Each row of the table belongs to one of 7 crystals that contain aluminium and shows its Debye temperature, shear modulus and bulk modulus, as LAMMPS 22 Jul 2025 calculates them with EAM.

```
crystal            elastic Debye temperature (K)  shear modulus (GPa)  bulk modulus (GPa)
AlWMo2 (Imm2)                             377.94                85.03               199.8
Ti2Al5Pt (P2)                             326.59                33.13               102.3
Al12Ag3Au (Im-3m)                         293.62                26.20                93.9
AlPd7 (Fm-3m)                             281.66                45.72               172.6
Al2Ni2CuAg5 (Pm)                          277.86                35.43               116.5
AlMo2 (fluorite)                          277.54                30.98               149.0
AlAg7 (Fm-3m)                             232.05                30.27                98.9
```

The lowest bulk modulus belongs to Al12Ag3Au (93.9 GPa), the highest bulk modulus to AlWMo2 (199.8 GPa). The shear modulus and the bulk modulus tend to rise together: a higher shear modulus usually comes with a higher bulk modulus. Compare Ti2Al5Pt with AlMo2: the shear modulus is 33.13 GPa for Ti2Al5Pt and 30.98 GPa for AlMo2, while the bulk modulus is 102.3 GPa and 149.0 GPa. So the crystal with the higher shear modulus here has the lower bulk modulus. If we average over the 3 crystals that contain silver, we obtain a bulk modulus of 103.1 GPa. The remaining crystals give 155.9 GPa.